Calculated distance to the site's neighbours and maximum gap near the Fermi level for arsenic-doped crystals

This section looks at 10 arsenic-doped crystals. For each of them, the distance to the site's neighbours and maximum gap near the Fermi level were calculated with r2SCAN, using the unnamed code.

```
crystal,crystal structure,defect,mean distance to neighbours (Å),max. gap near the Fermi level (eV)
Mg2Zn2HgSe5,I-4m2,"As-doped, cell of 50 atoms",2.5633,1.328
Sr2Ca2BiSbO,I4mm,"As-doped, cell of 35 atoms",3.2912,1.191
Cd2SeS,P-4m2,"As-doped, cell of 32 atoms",2.5903,0.920
Cd5HgS6,P3m1,"As-doped, cell of 36 atoms",2.5943,0.892
Si7Ge3,Cm,"As-doped, cell of 30 atoms",2.4383,0.765
Ga2Ag2Te3S,C2,"As-doped, cell of 32 atoms",2.5157,0.630
SnS,Pnma,"As-doped, cell of 32 atoms",2.4649,0.575
Pb3SeS2,I4/mmm,"As-doped, cell of 30 atoms",2.9776,0.567
CuAg2PSe4,I-4,"As-doped, cell of 40 atoms",2.3864,0.422
YN,rock salt,"As-doped, cell of 54 atoms",2.6380,0.389
```

Comparing the distance to the site's neighbours with the maximum gap near the Fermi level does not show a clear pattern in this table.